# Computed bulk modulus, estimated Vickers hardness and longitudinal speed of sound for crystals that contain germanium

PET-OMAD-S calculations performed in UPET provide the bulk modulus, estimated Vickers hardness and longitudinal speed of sound of the 16 crystals that contain germanium collected here.

```
crystal,bulk modulus (GPa),estimated Vickers hardness (GPa),longitudinal speed of sound (km/s)
Si4GeC3 (P-43m),159,15.83,9.1
Si9Ge (R3m),86,7.47,7.5
Si7Ge (Amm2),85,7.41,7.4
Ge2SnN4 (Imma),201,17.09,7.2
Si8GeSn (P1),79,6.61,6.5
Si4Ge3Sn (P-43m),71,6.27,5.5
Si4Ge5Sn2C (Cm),73,6.19,5.2
Si3Ge11 (R3m),69,6.37,5.1
Si5Ge7Sn2 (Imm2),67,5.56,5.0
Si2Ge3Sn (Pmn2_1),65,5.38,4.9
SiGe11 (Cm),66,6.10,4.9
Si3Ge4Sn2C (Imm2),78,4.02,4.8
SiGe4Sn (P3m1),61,4.86,4.6
Ge7Sn3C2 (Cm),73,5.24,4.5
SiGeSn2 (P2/c),50,2.86,3.9
GeSn (zinc blende),49,3.83,3.8
```

Longitudinal speed of sound and bulk modulus are positively correlated in this set: crystals whose longitudinal speed of sound is higher mostly have a higher bulk modulus. One exception concerns Si3Ge11 and Si3Ge4Sn2C. The longitudinal speed of sound is higher for Si3Ge11 (5.1 km/s) than for Si3Ge4Sn2C (4.8 km/s), whereas the bulk modulus is lower for Si3Ge11 (69 GPa) than for Si3Ge4Sn2C (78 GPa). No crystal in the table exceeds the bulk modulus of Ge2SnN4 (201 GPa), and none falls below that of GeSn (49 GPa).